**Calculated layer spacing, mean nearest-neighbour distance and interlayer binding energy for sheets that contain sulfur**

The table lists 10 sheets that contain sulfur with their layer spacing, mean nearest-neighbour distance and interlayer binding energy. Every value comes from my PBE+D3(BJ) calculations in GPAW.

```
crystal,form,layer spacing (Å),mean nearest-neighbour distance (Å),binding energy of the two layers (J/m²)
Ga2SeS,"turned 180°, Se over S",8.48,2.419,0.19
HfSeS,"parallel, S over Hf",6.10,2.587,0.35
GaInSeS,"parallel, Se over S",8.73,2.513,0.19
NbSeS,"turned 180°, Se over S",6.57,2.508,0.39
NbSO,"turned 180°, O over S",5.91,2.215,0.34
TaS2,"parallel, S over S",6.37,2.469,0.38
TaSeS,"parallel, Se over Ta",6.15,2.512,0.54
Al2CuS4,"parallel, S over S",12.48,2.259,0.54
MoSeS,"parallel, Se over a hollow",6.16,2.446,0.54
ZrSeS,"parallel, Se over Zr",6.06,2.598,0.36
```

Mean nearest-neighbour distance and layer spacing don't seem to be connected here in any obvious way.